Effective electron mass, formation energy and volume per atom of crystals of space group Amm2

The table lists effective electron mass, formation energy and volume per atom for 18 crystals of space group Amm2. All values were calculated with r2SCAN in VASP 6.6.1.

```
crystal      electron mass (mₑ)  formation energy (eV/atom)  volume per atom (Å³)
KYZr2O6                    1.14                       −3.46                 14.13
Ba3HfTi2O9                 0.97                       −3.55                 13.58
ZrTiPb2O6                  0.94                       −2.66                 13.68
SrCa2Ti3O9                 0.70                       −3.45                 11.69
Li8SiSnO8                  0.69                       −2.32                  9.67
K3TaNb2O9                  0.51                       −2.87                 12.92
CsK2NaCl4                  0.48                       −2.04                 32.57
ZnSiO3                     0.43                       −2.41                 12.96
HfSi3C4                    0.41                       −0.17                 11.72
MgSiAs2O8                  0.41                       −1.84                 11.18
YSc2In2N5                  0.34                       −1.21                 12.67
Al8As5P3                   0.32                       −0.67                 21.93
Al4AsP3                    0.31                       −0.71                 21.05
Li6SbAs                    0.30                       −0.77                 17.93
KYSn2O6                    0.25                       −2.33                 13.25
Sr2HfPbO6                  0.25                       −2.78                 14.51
Mg2CdHgSeS3                0.19                       −1.04                 24.96
ZnCd3TeSe3                 0.10                       −0.71                 28.77
```

On the whole, the effective electron mass drops as the formation energy rises. One exception involves HfSi3C4 and KYSn2O6. Of the two, HfSi3C4 has the higher formation energy, −0.17 eV/atom to −2.33 eV/atom. Its effective electron mass, at 0.41 mₑ, is larger than the 0.25 mₑ of KYSn2O6. For the effective electron mass, ZnCd3TeSe3 marks the low end of the table and KYZr2O6 the high end.